Calculated densities (method PBEsol, code VASP) are tabulated for 14 crystals that contain niobium. Mean atomic masses are taken from the chemical formula, not calculated.

```
crystal              density (g/cm³)  mean atomic mass (u)
TaNbV2S8 (Immm)                  4.8                    53
NbVSi4 (C2/m)                    5.2                    43
TiNbSi3Ge (C222)                 5.7                    50
ZrNb3Si4 (Pmm2)                  6.3                    60
Ta2NbAsO10 (Cm)                  6.4                    49
TaNbAl12W2 (Pmmm)                6.6                    60
Nb2VN3 (P-62m)                   7.8                    46
Nb2C (Pnnm)                      8.0                    66
Nb4Fe4SbAs3 (P-43m)              8.4                    78
ZrHfNbN3 (P3m1)                 10.0                    67
Sc2TaNbRu4 (P4/mmm)             10.3                    96
TaNbC (R3m)                     11.5                    95
Ta5NbN6 (R3)                    11.7                    90
Ta3Nb2C5 (R-3m)                 11.9                    79
```

- Where the mean atomic mass is higher, the density is usually higher too.
- TaNbV2S8 and Nb2VN3 do not follow this: TaNbV2S8 has the higher mean atomic mass (53 u against 46 u), but its density is lower (4.8 g/cm³ against 7.8 g/cm³).
- Volume per atom: 18.30 Å³ for TaNbV2S8, 9.92 Å³ for Nb2VN3. This difference is large enough that TaNbV2S8 is less dense even though its atoms are heavier.
- Likewise, Sc2TaNbRu4 has a higher mean atomic mass than Ta3Nb2C5 (96 u vs. 79 u) but the lower density of the two (10.3 g/cm³ vs. 11.9 g/cm³).
- Sc2TaNbRu4 is less dense than Ta3Nb2C5 although its atoms are heavier, since each atom occupies more volume, 15.55 Å³ against 10.98 Å³.
- The highest density belongs to Ta3Nb2C5 and the lowest density to TaNbV2S8.